The values below are calculated, not measured. They give the volume per atom and density of 19 crystals of three elements, from PET-MAD-S 1.6 runs in UPET. Unlike the other columns, the mean atomic mass follows directly from the formula.

| crystal | structure | mean atomic mass (u) | volume per atom (Å³) | density (g/cm³) |
|---|---|---|---|---|
| GaIn2Sb3 | I-4m2 | 110.8 | 32.93 | 5.59 |
| In2CuAg | Pmm2 | 100.3 | 19.07 | 8.73 |
| CdSnSe2 | R-3m | 97.3 | 25.10 | 6.44 |
| Ba2SiGe3 | Imm2 | 86.8 | 27.41 | 5.26 |
| AlIn3As4 | Pmmm | 83.9 | 22.79 | 6.11 |
| BaPtSi3 | I4mm | 83.3 | 19.73 | 7.02 |
| Hf2N2O | I4/mmm | 80.2 | 17.42 | 7.64 |
| V6BiSb | P-6m2 | 79.5 | 15.91 | 8.30 |
| NbNi2Ge | Pmmn | 70.7 | 13.30 | 8.83 |
| Ca3H2I4 | I4/mmm | 70.0 | 38.90 | 2.99 |
| HfSnO4 | Cmmm | 60.2 | 12.32 | 8.11 |
| Ga3P2N | Cc | 47.5 | 16.79 | 4.70 |
| ZrTiN2 | Cmmm | 41.8 | 10.89 | 6.37 |
| AlMoN2 | P-3m1 | 37.7 | 9.14 | 6.85 |
| Si2GeC | Pmm2 | 35.2 | 15.44 | 3.79 |
| TiNF | half-Heusler | 27.0 | 9.77 | 4.58 |
| GaBO3 | R-3c | 25.7 | 8.59 | 4.97 |
| YAl5N6 | C2/m | 25.7 | 9.34 | 4.56 |
| K2MgH4 | I4/mmm | 15.2 | 15.41 | 1.64 |

- As a rule, the volume per atom is larger where the mean atomic mass is higher. The rule does not always hold.
- Among the departures from this tendency is In2CuAg. Its mean atomic mass of 100.3 u exceeds the 70.0 u of Ca3H2I4, whereas its volume per atom (19.07 Å³) is smaller than the 38.90 Å³ found for Ca3H2I4.
- Compare AlMoN2 with K2MgH4 as well. Their mean atomic masses are 37.7 u and 15.2 u, so the mean atomic mass of AlMoN2 is higher. Their volumes per atom are 9.14 Å³ and 15.41 Å³. The volume per atom of AlMoN2 is thus smaller, which again goes against the trend.
- Ca3H2I4 has the largest volume per atom in the table, 38.90 Å³. GaBO3 has the smallest, 8.59 Å³.